# Films with (010) faces: surface energy and mean nearest-neighbour distance

What follows is a table of surface energy and mean nearest-neighbour distance for 8 films with (010) faces, all of it calculated with MACE-MPA-0 in MACE 0.3.16.

```
crystal,crystal structure,film,surface energy (J/m²),mean nearest-neighbour distance (Å)
TaIrSi(010),Pnma,3.8 Å,2.405,2.5536
ZrSi(010),Cmcm,14.8 Å,1.869,2.5966
NiPtSiGe(010),Pmc2_1,17.6 Å,1.523,2.3774
Ge2N2O(010),Cmc2_1,8.7 Å,1.437,1.7850
CaZrSi2(010),Amm2,8.2 Å,1.352,2.6346
PdPt5Ge3(010),Amm2,11.6 Å,1.216,2.4964
CuAsS(010),Pnma,3.8 Å,0.283,2.2255
Cd4Te3Se(010),Cm,11.5 Å,0.151,2.7532
```

The mean nearest-neighbour distance tells me little about the surface energy here. The two do not seem to be related in any clear way. Of all the crystals in the table, Cd4Te3Se(010) has the largest mean nearest-neighbour distance, 2.7532 Å. The smallest mean nearest-neighbour distance, 1.7850 Å, belongs to Ge2N2O(010).